Calculated band gaps of crystals of space group R-3m

The following table summarises calculated band gaps for 13 crystals of space group R-3m, obtained with HSE06@PBE in GPAW. The crystal structures used here had been relaxed beforehand with PBE. Unlike the other columns, the mean atomic mass does not come from the calculations. It is fixed by the formula of each crystal.

| crystal | mean atomic mass (u) | band gap (eV) |
|---|---|---|
| LiInF4 | 33 | 5.9 |
| RbNaF2 | 37 | 7.7 |
| KYS2 | 48 | 3.4 |
| Zr4BiSb3O14 | 53 | 3.2 |
| BaC2 | 54 | 2.6 |
| BaMgS2 | 56 | 2.9 |
| Sn4BiSb3O14 | 58 | 3.1 |
| BaSrO2 | 64 | 4.2 |
| SrMgBr4 | 72 | 3.7 |
| ZrHgN2 | 80 | 1.1 |
| Ge2TeSe | 88 | 0.6 |
| SrMgI4 | 103 | 2.7 |
| SrPbTe2 | 138 | 2.1 |

Of the crystals listed, RbNaF2 has the largest band gap (7.7 eV), while the smallest band gap belongs to Ge2TeSe (0.6 eV). On the whole, the band gap runs against the mean atomic mass, with crystals of higher mean atomic mass mostly showing a smaller band gap. A counterexample is provided by SrMgBr4, whose mean atomic mass of 72 u is higher than the 54 u of BaC2, while its band gap of 3.7 eV is larger than that of BaC2, which is 2.6 eV. BaSrO2 and Zr4BiSb3O14 also go against the tendency. Although the mean atomic mass of BaSrO2 is higher (64 u compared with 53 u for Zr4BiSb3O14), its band gap of 4.2 eV is larger than the 3.2 eV found for Zr4BiSb3O14.